Below are 10 crystals that contain zinc. Their band gaps come from PBEsol+SOC calculations carried out in GPAW 26.7.0. The structures used here had first been relaxed with PBEsol. The formula alone fixes the mean atomic mass, so this column is not a calculated result.

<table>
<tr><th>crystal</th><th>mean atomic mass (u)</th><th>band gap (eV)</th></tr>
<tr><td>Mg2ZnCdS4 (Cm)</td><td>44.3</td><td>2.059</td></tr>
<tr><td>MgZnSeS (P3m1)</td><td>50.2</td><td>1.722</td></tr>
<tr><td>ZnS (P6_3/mmc)</td><td>48.7</td><td>1.119</td></tr>
<tr><td>ZnSiAs2 (I-42d)</td><td>60.8</td><td>0.966</td></tr>
<tr><td>ZnO (P6_3/mmc)</td><td>40.7</td><td>0.896</td></tr>
<tr><td>ZnGeAsP (I2_12_12_1)</td><td>61.0</td><td>0.743</td></tr>
<tr><td>ZnSe (P6_3/mmc)</td><td>72.2</td><td>0.000</td></tr>
<tr><td>Zn2Cu4SiGeSe8 (Amm2)</td><td>69.8</td><td>0.000</td></tr>
<tr><td>ZnPt3 (Cu3Au type)</td><td>162.7</td><td>0.000</td></tr>
<tr><td>ZnTe (P6_3/mmc)</td><td>96.5</td><td>0.000</td></tr>
</table>

- Along ZnO 0.896 eV, ZnS 1.119 eV, ZnSe 0.000 eV, ZnTe 0.000 eV, where one element is replaced by the next in its group, the band gap follows no steady direction.
- The mean atomic mass and the band gap tend to move in opposite directions: a higher mean atomic mass usually means a smaller band gap.
- MgZnSeS and ZnO go against this tendency: MgZnSeS has the higher mean atomic mass (50.2 u against 40.7 u), yet its band gap, 1.722 eV, is larger than that of ZnO, 0.896 eV.
- The 3 crystals that contain sulfur have a mean band gap of 1.633 eV, the others one of 0.372 eV.